Each row of the table is one of 15 films that contain gallium. The columns give the ionisation energy and band gap. These are results of LAK calculations in VASP. These calculations start from structures relaxed with PBE.

```
crystal              crystal structure                    film  ionisation energy (eV)  band gap (eV)
AlGaO3(100)                       C2/m                  11.8 Å                     7.2          3.805
GaAlP2(11-20)                     P3m1                   9.7 Å                     6.0          2.292
Al2Ga3N5(110)                        –  8 Å, Al at the surface                     5.6          1.971
Al2GaSb2As(11-20)                 P3m1                   4.3 Å                     5.3          1.821
Al2Ga2InAs5(010)                    Cm                   8.2 Å                     5.4          1.614
GaP(110)                   zinc blende                   9.7 Å                     5.7          1.612
Al3Ga2As5(11-20)                   R3m                   8.1 Å                     5.5          1.608
Ga3B2N5(110)                         –   8 Å, B at the surface                     6.3          1.492
AlGa2As3(100)                    I-4m2                  10.2 Å                     5.4          1.363
GaInSb2(11-20)                    P3m1                   9.1 Å                     4.9          1.177
Al2GaAs2P(010)                    Imm2                   6.0 Å                     5.7          0.957
Ga2In3As5(100)                   I-4m2                   6.4 Å                     5.1          0.719
Al3Ga3Bi2SbAs3(010)                 Cm                  19.2 Å                     4.3          0.606
CaGaGeH(11-20)                    P3m1                   6.2 Å                     4.2          0.570
Ga3In2N5(110)                        –  8 Å, In at the surface                     4.8          0.357
```

As a rule, a higher ionisation energy goes with a larger band gap in this table. An exception is Al2GaAs2P(010). Its ionisation energy of 5.7 eV is higher than the 5.3 eV of Al2GaSb2As(11-20). Its band gap of 0.957 eV is smaller than the 1.821 eV of Al2GaSb2As(11-20). No crystal in the table has an ionisation energy above that of AlGaO3(100), which is 7.2 eV. No crystal has one below that of CaGaGeH(11-20), which is 4.2 eV. Split the table into two groups. The 3 crystals that contain antimony have a mean ionisation energy of 4.8 eV. The rest have a mean of 5.6 eV.